Table of density of states near the Fermi level and Fermi velocity for crystals that contain copper

Using VASP 6.6.1 and optB88-vdW, the density of states near the Fermi level and Fermi velocity were calculated for 14 crystals that contain copper, as listed in the table below. The crystal structures were relaxed with PBE before these calculations. Unlike the other columns, the mean atomic mass is not computed but simply read off from the formula.

<table>
<tr><th>crystal</th><th>structure</th><th>mean atomic mass (u)</th><th>DOS within 0.2 eV of the Fermi level (states/eV per atom)</th><th>mean Fermi velocity (×10⁵ m/s)</th></tr>
<tr><td>CoNiCu</td><td>Fmm2</td><td>60</td><td>1.3</td><td>2.51</td></tr>
<tr><td>AlCuTe2</td><td>R-3m</td><td>86</td><td>0.5</td><td>5.37</td></tr>
<tr><td>Al2Cu</td><td>CdI2 type</td><td>39</td><td>0.2</td><td>10.49</td></tr>
<tr><td>TiTaCuRu</td><td>F-43m</td><td>98</td><td>0.8</td><td>2.63</td></tr>
<tr><td>Cu2NCl</td><td>P-4m2</td><td>44</td><td>0.5</td><td>3.52</td></tr>
<tr><td>NiCuIr</td><td>Fmm2</td><td>105</td><td>1.4</td><td>2.73</td></tr>
<tr><td>Cu2NF</td><td>P-4m2</td><td>40</td><td>0.3</td><td>3.36</td></tr>
<tr><td>InNiCu</td><td>P3m1</td><td>79</td><td>0.5</td><td>5.87</td></tr>
<tr><td>GaCuTe2</td><td>R-3m</td><td>97</td><td>0.6</td><td>6.56</td></tr>
<tr><td>Cu2IN</td><td>P-4m2</td><td>67</td><td>0.7</td><td>3.06</td></tr>
<tr><td>InCuPd</td><td>P3m1</td><td>95</td><td>0.4</td><td>8.15</td></tr>
<tr><td>InCuTe2</td><td>C2/m</td><td>108</td><td>0.7</td><td>5.65</td></tr>
<tr><td>Cu2BrN</td><td>P-4m2</td><td>55</td><td>0.6</td><td>4.38</td></tr>
<tr><td>InCuAg</td><td>P3m1</td><td>95</td><td>0.3</td><td>10.73</td></tr>
</table>

The highest Fermi velocity belongs to InCuAg, and the lowest to CoNiCu. A higher density of states near the Fermi level tends to come with a lower Fermi velocity in this table. It does not hold for GaCuTe2 and Cu2NF. Here the crystal with the higher density of states near the Fermi level, GaCuTe2 (0.6 states/eV per atom against 0.3 states/eV per atom), is also the one whose Fermi velocity is higher (6.56 ×10⁵ m/s against 3.36 ×10⁵ m/s). Splitting the table helps here: 4 crystals contain indium, with a mean Fermi velocity of 7.60 ×10⁵ m/s, against 4.46 ×10⁵ m/s for the others.